The Debye temperature, shear modulus and mean nearest-neighbour distance of crystals of space group P-42m

The table lists the Debye temperature, shear modulus and mean nearest-neighbour distance of 14 crystals of space group P-42m, calculated with PET-OMAD-S in UPET 0.3.1.

```json
[
  {"crystal": "AlGaIn2N4", "elastic Debye temperature (K)": 497.94, "shear modulus (GPa)": 76, "mean nearest-neighbour distance (Å)": 1.98},
  {"crystal": "Sc6AlInN8", "elastic Debye temperature (K)": 483.91, "shear modulus (GPa)": 47, "mean nearest-neighbour distance (Å)": 2.04},
  {"crystal": "Si5GeC2", "elastic Debye temperature (K)": 611.73, "shear modulus (GPa)": 68, "mean nearest-neighbour distance (Å)": 2.06},
  {"crystal": "Al4SbAsN2", "elastic Debye temperature (K)": 358.98, "shear modulus (GPa)": 31, "mean nearest-neighbour distance (Å)": 2.10},
  {"crystal": "Li2VCuS4", "elastic Debye temperature (K)": 208.59, "shear modulus (GPa)": 7, "mean nearest-neighbour distance (Å)": 2.25},
  {"crystal": "AlGa2InP4", "elastic Debye temperature (K)": 373.56, "shear modulus (GPa)": 38, "mean nearest-neighbour distance (Å)": 2.39},
  {"crystal": "Al2GaInP4", "elastic Debye temperature (K)": 393.56, "shear modulus (GPa)": 38, "mean nearest-neighbour distance (Å)": 2.39},
  {"crystal": "Al4SbAsP2", "elastic Debye temperature (K)": 383.51, "shear modulus (GPa)": 36, "mean nearest-neighbour distance (Å)": 2.44},
  {"crystal": "Na2CaYCuS4", "elastic Debye temperature (K)": 269.38, "shear modulus (GPa)": 15, "mean nearest-neighbour distance (Å)": 2.52},
  {"crystal": "In4SbAsP2", "elastic Debye temperature (K)": 240.30, "shear modulus (GPa)": 26, "mean nearest-neighbour distance (Å)": 2.61},
  {"crystal": "Cu2HgI4", "elastic Debye temperature (K)": 128.04, "shear modulus (GPa)": 9, "mean nearest-neighbour distance (Å)": 2.62},
  {"crystal": "Mg3Sb2As2P2", "elastic Debye temperature (K)": 139.82, "shear modulus (GPa)": 6, "mean nearest-neighbour distance (Å)": 2.66},
  {"crystal": "Ga3InTl4Se8", "elastic Debye temperature (K)": 159.30, "shear modulus (GPa)": 14, "mean nearest-neighbour distance (Å)": 2.66},
  {"crystal": "Al2HgTe4", "elastic Debye temperature (K)": 168.19, "shear modulus (GPa)": 15, "mean nearest-neighbour distance (Å)": 2.67}
]
```

The mean nearest-neighbour distance of Al2HgTe4, 2.67 Å, is the largest in the table, and that of AlGaIn2N4, 1.98 Å, is the smallest. Where the mean nearest-neighbour distance is larger, the Debye temperature is mostly lower. The tendency does not hold for Al4SbAsP2 and Li2VCuS4: the mean nearest-neighbour distance of Al4SbAsP2 is larger (2.44 Å against 2.25 Å), but its Debye temperature, 383.51 K, is higher than that of Li2VCuS4, 208.59 K.